### On the bulk moduli of crystals of space group Imm2 that contain platinum

For 9 crystals of space group Imm2 that contain platinum, bulk moduli were calculated with EAM in LAMMPS 22 Jul 2025 and are tabulated below. The mean atomic mass is taken from the formula rather than computed.

| crystal | mean atomic mass (u) | bulk modulus (GPa) |
|---|---|---|
| TiAu3Pt5 | 179.4 | 207.04 |
| TiAu7Pt | 180.2 | 153.91 |
| Al2CoPt2 | 100.6 | 173.16 |
| FeNiPt | 103.2 | 192.53 |
| ZrAu7Pt | 185.0 | 146.49 |
| Ni2PdPt2 | 122.8 | 208.94 |
| CoPdPt | 120.1 | 253.37 |
| CoCu3Pt3 | 119.3 | 172.85 |
| CoNi2Pt2 | 113.3 | 197.52 |

The highest bulk modulus belongs to CoPdPt (253.37 GPa), the lowest to ZrAu7Pt (146.49 GPa). Sorting by the mean atomic mass gives no clear trend in the bulk modulus.

The mean atomic mass of TiAu3Pt5 (179.4 u) is close to that of TiAu7Pt (180.2 u), while the bulk moduli differ clearly (207.04 GPa and 153.91 GPa). Crystals that contain gold (3 in all) average 169.15 GPa in bulk modulus, against 199.73 GPa for the remaining ones.